# Crystals that contain cobalt: bulk modulus, shear modulus and density

The table below lists bulk modulus, shear modulus and density for 13 crystals that contain cobalt, all calculated at the MACE-MPA-0 level with MACE. Whether each of these crystals can actually be made is not shown by such calculations. Some of them exist only on paper.

```
crystal        structure  bulk modulus (GPa)  shear modulus (GPa)  density (g/cm³)
CoPtRuSi6           Cmcm               148.6                23.03              6.5
Al4CoPt             I422               130.6                51.08              6.6
AlCoNi              P3m1               157.1                68.88              6.7
ZnCoTe2             R-3m                60.8                24.62              7.4
CoNiPd2Si2Ge2         Pm               145.7                58.06              7.8
Fe3Co3AsP2            Pm               187.1                83.63              7.9
TiNbCo4            F-43m               202.9                67.00              8.2
Co3Ni3N2            P321               183.4                65.28              8.4
Ta4Al7Co            Imm2               157.9                60.48              8.6
Fe5Co2Pd3         P4/mmm               162.8                62.58              9.1
Co21Pt2B6          Fm-3m               244.2                92.52              9.6
TiTa2Co8Mo          P3m1               200.1                72.74             10.8
Al2CoPt2            Imm2               178.7                70.06             11.9
```

For density, the range runs from 6.5 g/cm³ for CoPtRuSi6 up to 11.9 g/cm³ for Al2CoPt2. As a rule, a higher density goes along with a higher bulk modulus in this table. For Al2CoPt2 and TiNbCo4, things go the other way: Al2CoPt2 leads in density with 11.9 g/cm³ against 8.2 g/cm³, but its bulk modulus is lower, at 178.7 GPa compared with 202.9 GPa. Another exception concerns ZnCoTe2 and CoPtRuSi6. With 7.4 g/cm³ against 6.5 g/cm³, ZnCoTe2 has the higher density of the two, but its bulk modulus (60.8 GPa) is lower than that of CoPtRuSi6 (148.6 GPa).